Listed below are 7 crystals of space group P-6 together with their volume per atom, lattice parameter c and minimum direct gap. These values were obtained from calculations with PBEsol performed in ABINIT.

\begin{tabular}{lrrr}
\hline
crystal & volume per atom (Å³) & c (Å) & minimum direct gap (eV) \\
\hline
Si3Sn3N8 & 13.063 & 3.14 & 1.4 \\
Zr3Si3N8 & 13.481 & 3.14 & 2.1 \\
Hf3Si3N8 & 13.374 & 3.14 & 2.3 \\
YInH6O6 & 8.403 & 3.29 & 3.0 \\
LaYH6O6 & 9.114 & 3.63 & 3.8 \\
LuYH6O6 & 8.193 & 3.44 & 3.8 \\
YScH6O6 & 7.854 & 3.31 & 4.1 \\
\hline
\end{tabular}

The volume per atom was largest for Zr3Si3N8, at 13.481 Å³, and smallest for YScH6O6, at 7.854 Å³. A tendency was apparent for the minimum direct gap to be smaller in crystals whose volume per atom was larger. This did not hold for Zr3Si3N8 and Si3Sn3N8. The volume per atom of Zr3Si3N8, 13.481 Å³, exceeded that of Si3Sn3N8, 13.063 Å³, but the minimum direct gap of Zr3Si3N8 was larger, at 2.1 eV against 1.4 eV. For the rest of the table the mean volume per atom was 13.306 Å³, whereas for the 4 crystals that contain oxygen it was 8.391 Å³.